# Table of crystals of space group P3m1 with mean nearest-neighbour distance and formation energy

12 crystals of space group P3m1, each with its mean nearest-neighbour distance and formation energy. The numbers come from my rev-vdW-DF2 calculations in VASP 6.6.1.

```
crystal,mean nearest-neighbour distance (Å),formation energy (eV/atom)
Sr3SnI8,3.26,-1.72
In4IN,2.85,0.05
HfNbSnSe6,2.67,-0.81
ScGe2BiS5,2.65,-0.83
NbPtTe2Se2,2.64,-0.44
Re4Te5Se3,2.62,0.13
WSnSe2S2,2.55,-0.34
MgGe2SnS5,2.54,-0.59
Pt3ReSe7S,2.51,-0.28
Ge2Pb5C5,2.36,1.37
Si3Sn2Pb2C3,2.19,0.36
Si2SnPbC2,2.12,0.06
```

- Where the mean nearest-neighbour distance is larger, the formation energy is mostly lower.
- One exception: In4IN has a larger mean nearest-neighbour distance than MgGe2SnS5, 2.85 Å against 2.54 Å, but its formation energy is higher, 0.05 eV/atom against -0.59 eV/atom.
- I see one more departure in Re4Te5Se3 and Pt3ReSe7S. Although Re4Te5Se3 has the larger mean nearest-neighbour distance at 2.62 Å (Pt3ReSe7S: 2.51 Å), the formation energy of Re4Te5Se3 is higher, at 0.13 eV/atom compared with -0.28 eV/atom for Pt3ReSe7S.